### Formation energy and volume per atom of crystals that contain zirconium

Calculated formation energy and volume per atom for 12 crystals that contain zirconium (PBEsol, VASP). Unlike the other columns, the mean atomic mass follows from the formula alone.

```
crystal	structure	mean atomic mass (u)	formation energy (eV/atom)	volume per atom (Å³)
Zr3Ge4Sn2C	Imm2	81	0.309	25.13
ZrMoSi4	Cmme	50	-0.499	14.75
Zr2TiTaSi8	C222	53	-0.629	15.11
ZrPd2Si2	I4/mmm	72	-0.870	15.56
ZrRuAs	P-62m	89	-0.913	16.10
SrZrCO	P3m1	52	-1.450	18.60
Zr2HfN3	P-6m2	67	-1.933	11.65
Zr3HfTiN5	Imm2	57	-1.942	11.26
ZrCuWO6	P4_2nm	48	-2.210	11.54
Sr2ZrRuO6	I4/m	46	-2.671	12.82
ZrHf2NbO8	Cmmm	56	-3.302	12.29
ZrHf2O6	Immm	60	-3.586	10.64
```

- The formation energy broadly follows the volume per atom: a larger volume per atom usually comes with a higher formation energy.
- SrZrCO goes against this: its volume per atom is larger than that of ZrMoSi4 (18.60 Å³ against 14.75 Å³), yet its formation energy of −1.450 eV/atom is lower than the −0.499 eV/atom of ZrMoSi4.
- Zr3Ge4Sn2C has the highest formation energy, at 0.309 eV/atom. ZrHf2O6 has the lowest, at −3.586 eV/atom.

Bear in mind that some of these crystals exist only on paper. Calculations like these do not show whether they can be made.